### Results for crystals of space group I4/mcm: elastic constant C12, Debye temperature and volume per atom

Listed here are elastic constant C12, Debye temperature and volume per atom for 9 crystals of space group I4/mcm. They were obtained from calculations with MACE 0.3.16 at the MACE-MPA-0 level.

```
crystal,C12 (GPa),elastic Debye temperature (K),volume per atom (Å³)
Th2GaH4,59.89,338.6,13.423
Th2AlH4,56.39,363.6,13.523
SrSbNO2,72.58,509.9,13.675
Th2InH4,62.68,327.5,14.185
Nb2Ni,193.19,318.3,16.003
Ga2Ge,47.12,133.0,19.920
Th2Pd,76.80,165.5,26.519
RbInS2,11.95,189.5,28.912
InTlTe2,16.21,123.3,35.032
```

There is a tendency for the Debye temperature to be lower in crystals whose volume per atom is larger, with some exceptions. SrSbNO2 and Th2GaH4 do not follow this tendency. SrSbNO2 has the larger volume per atom (13.675 Å³ against 13.423 Å³), but its Debye temperature (509.9 K) is higher than that of Th2GaH4 (338.6 K).

Th2GaH4 (volume per atom 13.423 Å³) and SrSbNO2 (volume per atom 13.675 Å³) are nearly matched in volume per atom. Their Debye temperatures, 338.6 K and 509.9 K, are not. The Debye temperature decreases steadily along the series Th2AlH4 363.6 K, Th2GaH4 338.6 K, Th2InH4 327.5 K. At the upper end of the Debye temperature range is SrSbNO2 with 509.9 K. At the lower end is InTlTe2 with 123.3 K.